## Debye temperature and longitudinal speed of sound of crystals of three elements

The table lists the Debye temperature and longitudinal speed of sound of 10 crystals of three elements. All values were calculated with PBEsol in the unnamed code.

| crystal | elastic Debye temperature (K) | longitudinal speed of sound (km/s) |
|---|---|---|
| LuTaO4 (Pmn2_1) | 240.8 | 5.0 |
| LaInGe (P6_3/mmc) | 244.1 | 3.9 |
| Cu2AgPt (P4mm) | 274.0 | 4.3 |
| Nb6BiSb (Pm-3) | 356.5 | 5.3 |
| VPdPt (Pmmm) | 392.2 | 5.4 |
| NaMnP (P4/nmm) | 396.4 | 5.1 |
| Sr3MgO4 (P4/mmm) | 476.4 | 6.1 |
| TaCrC2 (P4/mmm) | 646.6 | 7.1 |
| Si2CO6 (C2) | 697.7 | 7.5 |
| SiCO4 (P2) | 774.5 | 8.3 |

The largest value of the Debye temperature is 774.5 K, for SiCO4. The smallest is 240.8 K, for LuTaO4. The longitudinal speed of sound and the Debye temperature tend to rise together. A higher longitudinal speed of sound mostly goes with a higher Debye temperature. The tendency does not hold for LuTaO4 and LaInGe. The longitudinal speed of sound of LuTaO4 is higher (5.0 km/s, against 3.9 km/s for LaInGe). Its Debye temperature is lower (240.8 K, against 244.1 K).